The following table holds calculated values. It gives the maximum gap near the Fermi level and change in volume per atom for 18 zinc-doped crystals. The calculations used HSE06 in the unnamed plane-wave code.

```
crystal     crystal structure                      defect  max. gap near the Fermi level (eV)  change in volume (%)
Ge                   P4_32_12  Zn-doped, cell of 48 atoms                               0.323                 0.364
CdGeAs2                 I-42d  Zn-doped, cell of 40 atoms                               0.480                -1.019
Al6C3N2                  R-3m  Zn-doped, cell of 44 atoms                               0.785                 0.564
InCuTe2                 I-42d  Zn-doped, cell of 32 atoms                               0.894                 1.649
Cu2HgSiTe4              I-42m  Zn-doped, cell of 40 atoms                               0.964                -0.919
BP                   wurtzite  Zn-doped, cell of 72 atoms                               1.316                 1.581
GaCuTe2                 I-42d  Zn-doped, cell of 32 atoms                               1.324                -0.369
AlAgO2                 Pna2_1  Zn-doped, cell of 32 atoms                               1.356                 0.632
GaCd2AgTe4              I-42m  Zn-doped, cell of 32 atoms                               1.362                -0.345
SnS                      Pnma  Zn-doped, cell of 32 atoms                               1.450                 0.732
Ga2TeSe2               I4_1md  Zn-doped, cell of 40 atoms                               2.177                 0.578
AlAgS2                   P3m1  Zn-doped, cell of 36 atoms                               2.695                -0.096
Mg2AlAgS4               I-42m  Zn-doped, cell of 40 atoms                               3.486                -0.665
In2Si2O7                 C2/m  Zn-doped, cell of 33 atoms                               3.526                -0.618
Li7TaO6                    R3  Zn-doped, cell of 28 atoms                               3.578                 4.907
YGaO3                    Pnma  Zn-doped, cell of 40 atoms                               4.581                 0.580
SiN2                     Pa-3  Zn-doped, cell of 48 atoms                               5.134                 1.461
CaF2                 fluorite  Zn-doped, cell of 24 atoms                               8.614                -0.786
```

The change in volume per atom ranges from -1.019 % for Zn-doped CdGeAs2 to 4.907 % for Zn-doped Li7TaO6. No clear link between the change in volume per atom and the maximum gap near the Fermi level appears in this table.